Change in volume per atom and distance to the site's neighbours results for point defects in crystals that contain aluminium

Calculations with PET-OMat-S in UPET were carried out for 10 point defects in crystals that contain aluminium. The table lists the resulting change in volume per atom and distance to the site's neighbours.

```
crystal      crystal structure                      defect  change in volume (%)  mean distance to neighbours (Å)
ZrHf2Al                   Pmm2                    12.5% Ti                   0.1                             3.11
Al3As2P                     Cm  Mg-doped, cell of 36 atoms                   1.1                             2.56
Ti3AlCu6                  Amm2                    8.33% Co                  -1.0                             2.79
AlGaCu2Se4                 I-4  Sb-doped, cell of 32 atoms                   1.5                             2.56
Al3CoNiIr                 P4mm                    16.7% Ge                   1.0                             2.74
Al4B4Sb5As3               P3m1  Si-doped, cell of 48 atoms                  -0.4                             2.21
Al3Ga2InN6                  Cm                    16.7% Ge                   0.9                             1.93
AlGa2Sb2As                Imm2  Se-doped, cell of 30 atoms                  -0.6                             2.63
AlPt                     P2_13  Ga-doped, cell of 32 atoms                   0.2                             2.65
Al3In2As5                  R3m                      20% Te                   7.4                             2.77
```

The change in volume per atom did not follow the distance to the site's neighbours in any evident way. Al3CoNiIr with 16.7% Ge (2.74 Å) and Al3In2As5 with 20% Te (2.77 Å) were nearly equal in distance to the site's neighbours. The change in volume per atom, however, was 1.0 % for Al3CoNiIr with 16.7% Ge and 7.4 % for Al3In2As5 with 20% Te. The upper end of the distance to the site's neighbours range was 3.11 Å, for ZrHf2Al with 12.5% Ti. The lower end was 1.93 Å, for Al3Ga2InN6 with 16.7% Ge.